Calculated ionisation energy and electron affinity of films that contain oxygen

For 7 films that contain oxygen I computed ionisation energy and electron affinity at the PBE+D3(BJ) level in CP2K. The table gives the values. The crystal structures were relaxed beforehand with r2SCAN.

\begin{tabular}{lrrrr}
\hline
crystal & crystal structure & film & ionisation energy (eV) & electron affinity (eV) \\
\hline
Ca4P2O(100) & I4/mmm & 9.0 Å & 2.938 & 2.0 \\
Mg2Ge3O8(100) & C2/m & 4.9 Å & 5.197 & 2.1 \\
AgO(001) & P2\_1/c & 10.7 Å & 5.785 & 5.8 \\
Si2N2O(110) & Cmc2\_1 & 9.4 Å & 6.677 & 3.0 \\
Zn2CuAs2O8(001) & P-1 & 6.3 Å & 7.777 & 5.7 \\
K2O(110) & antifluorite & 11.2 Å & 2.521 & 1.4 \\
SrBiClO2(100) & Cmcm & 5.7 Å & 6.004 & 3.8 \\
\hline
\end{tabular}

The ionisation energy and the electron affinity tend to rise together: a higher ionisation energy usually comes with a larger electron affinity. An exception is Si2N2O(110): its ionisation energy (6.677 eV) is higher than that of AgO(001) (5.785 eV), yet its electron affinity (3.0 eV) is smaller than that of AgO(001) (5.8 eV). Of all the crystals, Zn2CuAs2O8(001) has the highest ionisation energy, at 7.777 eV, and K2O(110) has the lowest, at 2.521 eV.